**Mean nearest-neighbour distance and effective electron mass of crystals of space group Cm from calculation**

We calculate the mean nearest-neighbour distance and effective electron mass of 12 crystals of space group Cm with r2SCAN+D3(BJ), using GPAW, and collect the results in the table below. The formula alone fixes the mean atomic mass, so this column does not come from the calculations.

```
crystal     mean atomic mass (u)  mean nearest-neighbour distance (Å)  electron mass (mₑ)
Bi4I3Br                   162.07                               3.0411                 0.2
W2Se3S                    106.11                               2.4641                 0.6
Ga5InTe6                  102.42                               2.5714                 0.3
WMoTe2S2                   99.85                               2.5108                 0.6
In5BiSe9                   99.59                               2.6859                 0.4
Ga2TeSe                    86.50                               2.4830                 0.2
Ga4TeSe3                   80.43                               2.4671                 0.2
Ga2In2Se3S                 79.76                               2.5081                 0.1
WMoSeS3                    75.82                               2.4179                 0.6
GaIn3S4                    67.80                               2.4478                 0.2
MgSn5O6                    59.49                               2.1088                 0.3
Be2Br3Cl                   48.86                               2.1111                 0.6
```

Bi4I3Br has the largest mean nearest-neighbour distance in the table, 3.0411 Å, and MgSn5O6 has the smallest, 2.1088 Å. Sort the table by mean nearest-neighbour distance, and the mean atomic mass mostly increases along with it. Compare In5BiSe9 and W2Se3S: the mean nearest-neighbour distance is 2.6859 Å for In5BiSe9 and 2.4641 Å for W2Se3S, while the mean atomic mass is 99.59 u and 106.11 u. So In5BiSe9 has the larger mean nearest-neighbour distance but a lower mean atomic mass.